We calculated the mean nearest-neighbour distances of 11 crystals that contain vanadium with r2SCAN in VASP. The results are collected in the table. Only the chemical formula is needed for the mean atomic mass, so it is not a result of the calculations.

```
crystal          mean atomic mass (u)  mean nearest-neighbour distance (Å)
VTl3Se4 (I-43m)                122.50                               2.6244
VPdPt (Pmmm)                   117.48                               2.6816
VMoAs2 (P3m1)                   74.18                               2.5079
Hf2VC3 (P-3m1)                  73.99                               2.2219
TaVNi6 (Pmm2)                   73.01                               2.4601
TaVSi4 (F222)                   57.37                               2.4994
VSnS4 (Cmmm)                    49.65                               2.4083
Hf2TiVO8 (Pmm2)                 48.65                               1.9635
VS2 (rutile)                    38.35                               2.2911
NaVAgF6 (F-43m)                 32.87                               2.0305
V3B3N8 (P-6)                    21.24                               1.6319
```

The mean nearest-neighbour distance ranges from 1.6319 Å for V3B3N8 to 2.6816 Å for VPdPt. Crystals with a larger mean nearest-neighbour distance mostly have a higher mean atomic mass as well. TaVSi4 and Hf2VC3 run against this tendency. The mean nearest-neighbour distance is 2.4994 Å for TaVSi4 and 2.2219 Å for Hf2VC3, but the mean atomic mass of TaVSi4, 57.37 u, is lower than that of Hf2VC3, 73.99 u.